For 18 crystals with the bcc structure, the lattice parameter a and elastic constant C11 were calculated with PET-MAD-S 1.6 using UPET. The results are collected in the following table.

```
crystal  a (Å)  C11 (GPa)
W        3.171        410
Cr       2.839        393
Mo       3.162        309
Ta       3.310        167
Pd       3.111        158
Nb       3.316        143
Ag       3.274         75
Bi       3.957         62
Zr       3.592         55
Mg       3.557         41
Tl       3.938         29
In       3.753         28
Ca       4.407         22
Sr       4.813         16
Li       3.496         13
Na       4.222         11
K        5.322          4
Rb       5.722          3
```

Of the crystals in the table, W has the highest elastic constant C11 (410 GPa) and Rb the lowest (3 GPa). A higher elastic constant C11 generally goes together with a smaller lattice parameter a in this table. Bi and Li run against this tendency. Bi has the higher elastic constant C11 of the two (62 GPa against 13 GPa), yet its lattice parameter a is larger (3.957 Å against 3.496 Å).